Crystals of space group I4mm that contain nitrogen: lattice parameter a and maximum atomic spin moment

Using PBEsol as implemented in VASP, the lattice parameter a and maximum atomic spin moment of 10 crystals of space group I4mm that contain nitrogen were calculated. The results are shown below. Some of the crystals here exist only on paper, and calculations of this kind cannot show whether all of them can be made.

<table>
<tr><th>crystal</th><th>a (Å)</th><th>max. spin moment of an atom (μB)</th></tr>
<tr><td>Ti2CrC2N</td><td>2.957</td><td>1.301</td></tr>
<tr><td>ZrCr2CN2</td><td>3.035</td><td>2.055</td></tr>
<tr><td>HfTiCrN3</td><td>3.049</td><td>2.227</td></tr>
<tr><td>HfCrRuN3</td><td>3.051</td><td>2.565</td></tr>
<tr><td>Hf2Ti2VN5</td><td>3.056</td><td>0.264</td></tr>
<tr><td>Hf2Ti2CrN5</td><td>3.066</td><td>2.324</td></tr>
<tr><td>Nb2VCN2</td><td>3.067</td><td>0.000</td></tr>
<tr><td>Hf2VCN2</td><td>3.133</td><td>0.421</td></tr>
<tr><td>ZrHfCrN3</td><td>3.144</td><td>2.534</td></tr>
<tr><td>Zr2VCN2</td><td>3.170</td><td>0.402</td></tr>
</table>

Among these crystals, HfCrRuN3 has the largest maximum atomic spin moment, at 2.565 μB, and Nb2VCN2 the smallest, at 0.000 μB. In this table, the maximum atomic spin moment and the lattice parameter a show no clear relation to each other. The 4 crystals that contain vanadium have a mean maximum atomic spin moment of 0.272 μB, and the others one of 2.168 μB.